Computed mean nearest-neighbour distance, minimum optical phonon frequency and maximum zone-centre phonon frequency without LO shift of crystals that contain cadmium

Listed are 9 crystals that contain cadmium with their mean nearest-neighbour distance, minimum optical phonon frequency and maximum zone-centre phonon frequency without LO shift, all calculated with PBE as implemented in GPAW.

| crystal | mean nearest-neighbour distance (Å) | min. optical phonon at Γ (cm⁻¹) | max. phonon at Γ, no LO shift (cm⁻¹) |
|---|---|---|---|
| CdSiN2 (R3m) | 1.8466 | 117.5 | 1042 |
| CdNi3C (Pm-3m) | 2.0902 | 124.2 | 515 |
| LiCdPd2 (Heusler) | 2.7445 | 117.6 | 328 |
| Zn2Cd2TeS3 (P3m1) | 2.4636 | 24.7 | 313 |
| ZnCdHg2S4 (Cm) | 2.4679 | 24.9 | 294 |
| CdHgTeS (R3m) | 2.6445 | 23.8 | 242 |
| CdHgTeS (Pmm2) | 2.6950 | 14.3 | 240 |
| ZnCdTe2 (R3m) | 2.7192 | 35.0 | 166 |
| CdPb2As2 (Cmc2_1) | 2.8528 | 26.8 | 160 |

CdPb2As2 has the largest mean nearest-neighbour distance in the table (2.8528 Å), and CdSiN2 has the smallest mean nearest-neighbour distance (1.8466 Å). The maximum zone-centre phonon frequency without LO shift tends to run against the mean nearest-neighbour distance: a larger mean nearest-neighbour distance usually comes with a lower maximum zone-centre phonon frequency without LO shift. Compare LiCdPd2 with CdHgTeS (R3m): the mean nearest-neighbour distance is 2.7445 Å against 2.6445 Å, while the maximum zone-centre phonon frequency without LO shift is 328 cm⁻¹ against 242 cm⁻¹, so the maximum zone-centre phonon frequency without LO shift of LiCdPd2 is higher despite its larger mean nearest-neighbour distance.